The table lists the maximum atomic spin moment and volume per atom of 10 crystals that contain manganese, calculated with PBEsol in VASP.

| crystal | structure | max. spin moment of an atom (μB) | volume per atom (Å³) |
|---|---|---|---|
| MnFeO2 | C2/m | 4.18 | 9.92 |
| NaMnH4 | Cmmm | 2.84 | 9.92 |
| Mn2Co2N | P4/mmm | 1.83 | 10.05 |
| MnCrO4 | P2_1/m | 2.80 | 10.09 |
| Mn3ZnAl5Cu3 | P4mm | 2.30 | 12.71 |
| Sr3VMnO8 | R3m | 1.58 | 13.68 |
| Mn2SO | P-4m2 | 3.74 | 14.63 |
| K2MnF6 | Fm-3m | 2.70 | 14.98 |
| BaMnCu2 | P4/mmm | 3.73 | 19.09 |
| ZrMnIn2Te4 | I-42m | 3.98 | 29.48 |

The maximum atomic spin moment was largest for MnFeO2, with 4.18 μB, and smallest for Sr3VMnO8, with 1.58 μB. Across the entries, the volume per atom and the maximum atomic spin moment varied without a clear pattern between them. The volume per atom hardly differed between MnFeO2 (9.92 Å³) and MnCrO4 (10.09 Å³), while the maximum atomic spin moment did: 4.18 μB against 2.80 μB.

Whether every crystal listed here can be synthesised was not established by the calculations. Some are known only as hypothetical structures.